Crystals of space group I4_1/amd: Poisson's ratio, c-axis thermal expansion coefficient at 300 K and shear modulus

The following 9 crystals of space group I4_1/amd were calculated with PET-OMAD-S in UPET, and the table reports their Poisson's ratio, c-axis thermal expansion coefficient at 300 K and shear modulus.

```
crystal  Poisson's ratio  c-axis thermal expansion coefficient at 300 K (×10⁻⁶/K)  shear modulus (GPa)
CaCrO4             0.317                                                       17                   31
SrSi2              0.220                                                       -1                   38
TiAl               0.321                                                       10                   43
SnO2               0.365                                                       16                   45
Si                 0.318                                                       27                   46
TiO2               0.370                                                        9                   54
NbAl               0.316                                                        5                   56
YPO4               0.301                                                        6                   65
ZrCO4              0.270                                                        2                  117
```

Of all entries, Si shows the largest c-axis thermal expansion coefficient at 300 K (27 ×10⁻⁶/K). At the other end stands SrSi2, with -1 ×10⁻⁶/K. The c-axis thermal expansion coefficients at 300 K and Poisson's ratios broadly follow each other: where the c-axis thermal expansion coefficient at 300 K is larger, the Poisson's ratio is mostly higher too. The trend does not hold for CaCrO4 and TiO2. Although the c-axis thermal expansion coefficient at 300 K of CaCrO4 is larger (17 ×10⁻⁶/K compared with 9 ×10⁻⁶/K), its Poisson's ratio of 0.317 is lower than the 0.370 of TiO2. Another exception concerns Si and SnO2. Although the c-axis thermal expansion coefficient at 300 K of Si (27 ×10⁻⁶/K) is larger than that of SnO2 (16 ×10⁻⁶/K), the Poisson's ratio of Si (0.318) is lower than that of SnO2 (0.365).